### Computed values: refractive index at 589 nm and onset of strong absorption of crystals that contain calcium

This table holds calculated refractive index at 589 nm and onset of strong absorption for 10 crystals that contain calcium. The method was r2SCAN (shifted to the r2SCAN0 gap), run in VASP.

```
crystal              refractive index at 589 nm  onset of absorption above 10 per μm (eV)
Ca2Ag3AuSi2S8 (P2)                         2.39                                     4.352
CaAgAuSiS4 (C2)                            2.36                                     4.389
CaAu2SiS4 (I222)                           2.36                                     4.107
Ca2AgAu3Si2S8 (P2)                         2.36                                     4.233
CaAg2SiS4 (I222)                           2.35                                     4.391
CaH2 (fluorite)                            1.84                                     5.225
Ca4H7F (P-43m)                             1.79                                     5.728
CaHF (half-Heusler)                        1.57                                     7.555
Ca4H3F5 (P-43m)                            1.54                                     7.743
CaF2 (fluorite)                            1.42                                    11.068
```

For CaF2, the onset of strong absorption is 11.068 eV. No other crystal here reaches that. At the other end stands CaAu2SiS4, with 4.107 eV. Crystals with a higher refractive index at 589 nm mostly have a lower onset of strong absorption.

Ca2Ag3AuSi2S8 is an exception. Its refractive index at 589 nm is higher than that of CaAu2SiS4, 2.39 against 2.36. Yet its onset of strong absorption is higher, 4.352 eV against 4.107 eV. The crystals that contain fluorine number 4. They have a mean onset of strong absorption of 8.024 eV. For the rest it is 4.450 eV. Some of these crystals exist only on paper. Calculations of this kind do not show which can be made.